This table contains 14 point defects in crystals that contain bismuth. Their maximum shift of a host atom and defect formation energy were computed in SevenNet 0.13.0 with SevenNet-l3i5.

```
crystal,crystal structure,defect,max. shift of a host atom (Å),defect formation energy (eV)
Ba2TaBiO6,R-3,"Ta vacancy, cell of 39 atoms",0.412,11.286
KBiS2,R-3m,"Bi-on-K antisite, cell of 28 atoms",0.261,2.696
CaMg2Bi2,P-3m1,"Bi interstitial, cell of 31 atoms",2.004,1.776
Bi2Te2Se,–,"Bi-on-Se antisite, sheet, cell of 35 atoms",0.139,1.471
Bi,R-3m,"H interstitial, cell of 33 atoms",0.142,0.787
Cu3AuSn2Bi2,P3m1,"Sn-on-Au antisite, cell of 32 atoms",0.176,0.695
La2BiO2,I4/mmm,"H interstitial, cell of 26 atoms",0.053,0.673
Na6BiP,P-6m2,"Na vacancy (11-fold site), cell of 23 atoms",0.431,0.428
BiSbAs2O10,P-1,"O vacancy (site 3 of 5), cell of 27 atoms",0.335,0.220
Bi13O20,I23,"O vacancy (3-fold site), cell of 32 atoms",0.426,0.068
Ge2BiSb3Te8,P1,"Cu interstitial, cell of 29 atoms",0.803,-0.029
Mg2BiO4,spinel,"C interstitial, cell of 29 atoms",1.557,-0.189
La5Bi3,P6_3/mcm,"B interstitial, cell of 33 atoms",0.187,-0.198
InBi2SbTe3Se3,–,"Se-on-Te antisite (next to 1 Bi and 2 In), sheet, cell of 20 atoms",0.060,-0.315
```

For the Ta vacancy in Ba2TaBiO6 a defect formation energy of 11.286 eV was obtained, the highest in the set, and for the Se-on-Te antisite in InBi2SbTe3Se3 one of −0.315 eV, the lowest. In this set, the defect formation energy and the maximum shift of a host atom appear to be unrelated. The defect energies are calculated for neutral defects, with atoms exchanged with the pure elements.